For 12 crystals of four elements I calculated the band gap, volume per atom and density with LDA+U in SIESTA 5.4.2. The results are in the table that follows. Mean atomic masses are taken from the formulas, not from the calculations.

```
crystal            mean atomic mass (u)  band gap (eV)  volume per atom (Å³)  density (g/cm³)
ZrTiPb2O6 (R3m)                    64.9           2.66                 13.05            8.265
ZrTiPb2O6 (I4/m)                   64.9           2.24                 12.80            8.427
Ba2TiSnO6 (Fm-3m)                  53.7           2.82                 13.15            6.785
BaSrTiO4 (I4mm)                    48.1           2.19                 13.95            5.726
Sr4TiSnO8 (C2/m)                   46.1           3.62                 13.86            5.522
Zr2HfTiO8 (C222)                   44.7           3.17                 13.20            5.627
ScInCu2O4 (P-3m1)                  43.9           1.01                 12.81            5.687
AlInCu2O4 (P-3m1)                  41.6           0.99                 11.50            6.009
Sr2ZrTiO6 (I4/m)                   41.0           3.02                 12.50            5.453
TiGeSn2O8 (P-1)                    40.5           2.00                 10.96            6.135
ScAlCu2O4 (P-3m1)                  32.9           2.24                 10.94            4.989
YScV2O8 (I-4)                      30.3           2.53                 10.69            4.710
```

No crystal in the table exceeds BaSrTiO4 in volume per atom (13.95 Å³), and none falls below YScV2O8 (10.69 Å³). Crystals with a higher mean atomic mass tend to have a larger volume per atom as well, though not in every case. I find that ZrTiPb2O6 (I4/m) and Zr2HfTiO8 break the tendency. ZrTiPb2O6 (I4/m) has the higher mean atomic mass (64.9 u to 44.7 u), while its volume per atom, 12.80 Å³, is smaller than that of Zr2HfTiO8, 13.20 Å³.